The table lists 7 films with (100) faces. For each, it gives the mean nearest-neighbour distance and surface energy. The values were calculated with SevenNet-0 in SevenNet.

| crystal | crystal structure | film | mean nearest-neighbour distance (Å) | surface energy (J/m²) |
|---|---|---|---|---|
| RuRe3(100) | Imm2 | 4.1 Å | 2.5515 | 2.95 |
| ZrTiSi2(100) | Pmn2_1 | 7.5 Å | 2.5409 | 1.79 |
| W2MoSi6(100) | Fmmm | 4.6 Å | 2.5292 | 1.37 |
| Ni2SiGe(100) | Pmn2_1 | 10.2 Å | 2.3059 | 1.26 |
| Sr2TiO4(100) | I4/mmm | 5.8 Å | 2.1022 | 1.03 |
| NiPtSiGe(100) | Pmn2_1 | 7.1 Å | 2.3504 | 0.97 |
| Y2BiO2(100) | I4/mmm | 5.8 Å | 2.3556 | 0.72 |

A higher surface energy generally went with a larger mean nearest-neighbour distance. This was a tendency, not a strict rule. Compare Ni2SiGe(100) with Y2BiO2(100). The surface energy of Ni2SiGe(100) was 1.26 J/m², that of Y2BiO2(100) was 0.72 J/m². The mean nearest-neighbour distance came to 2.3059 Å and 2.3556 Å. So the mean nearest-neighbour distance of Ni2SiGe(100) was smaller, against the tendency. RuRe3(100) had the highest surface energy in the table, 2.95 J/m². Y2BiO2(100) had the lowest, 0.72 J/m².